The table below covers 9 crystals with the rock-salt structure. For each one it gives the lattice parameter a, density and formation energy as I computed them with PBE+D3(BJ) in SIESTA 5.4.2.

| crystal | a (Å) | density (g/cm³) | formation energy (eV/atom) |
|---|---|---|---|
| KCl | 6.27 | 2.0 | -2.288 |
| LiCl | 5.06 | 2.2 | -2.100 |
| CsCl | 6.94 | 3.3 | -2.373 |
| CaO | 4.80 | 3.4 | -3.248 |
| LiBr | 5.41 | 3.6 | -1.831 |
| AgCl | 5.53 | 5.6 | -0.568 |
| AgBr | 5.75 | 6.6 | -0.508 |
| ZnO | 4.29 | 6.8 | -1.438 |
| AgI | 6.07 | 7.0 | -0.448 |

AgI has the highest formation energy in the table at -0.448 eV/atom, and CaO has the lowest formation energy at -3.248 eV/atom. As a rough trend, the entries with a higher formation energy also have a higher density. One case that doesn't fit is KCl compared with CaO. The formation energy of KCl is -2.288 eV/atom and that of CaO is -3.248 eV/atom, but the density of KCl (2.0 g/cm³) is lower than the 3.4 g/cm³ of CaO. Replacing one element by the next one down its group (AgCl -0.568 eV/atom, AgBr -0.508 eV/atom, AgI -0.448 eV/atom) raises the formation energy every time.